### Crystals of three elements: net spin moment per atom and density of states near the Fermi level

Values for net spin moment per atom and density of states near the Fermi level of 10 crystals of three elements come from r2SCAN calculations run in the unnamed code. Geometries come from an earlier relaxation with rVV10.

<table>
<tr><th>crystal</th><th>net moment per atom (μB)</th><th>DOS within 0.2 eV of the Fermi level (states/eV per atom)</th></tr>
<tr><td>ScVBr6 (P-31m)</td><td>0.250</td><td>0.7</td></tr>
<tr><td>HfVS4 (C2/m)</td><td>0.168</td><td>0.3</td></tr>
<tr><td>VSnTe4 (P2/m)</td><td>0.233</td><td>0.6</td></tr>
<tr><td>CrPS3 (C2/m)</td><td>0.577</td><td>0.4</td></tr>
<tr><td>ReMoSe4 (P-6m2)</td><td>0.166</td><td>0.6</td></tr>
<tr><td>VPtTe4 (P2/m)</td><td>0.288</td><td>0.4</td></tr>
<tr><td>CrPtS4 (P2/m)</td><td>0.430</td><td>0.4</td></tr>
<tr><td>RuPBr (P-6m2)</td><td>0.643</td><td>0.5</td></tr>
<tr><td>VSnS4 (C2/m)</td><td>0.167</td><td>0.5</td></tr>
<tr><td>V2Ge2Te5 (P-3m1)</td><td>0.461</td><td>0.6</td></tr>
</table>

The density of states near the Fermi level says little about the net spin moment per atom here. For the 6 entries that contain vanadium, the net spin moment per atom averages 0.261 μB. The remaining ones average 0.454 μB.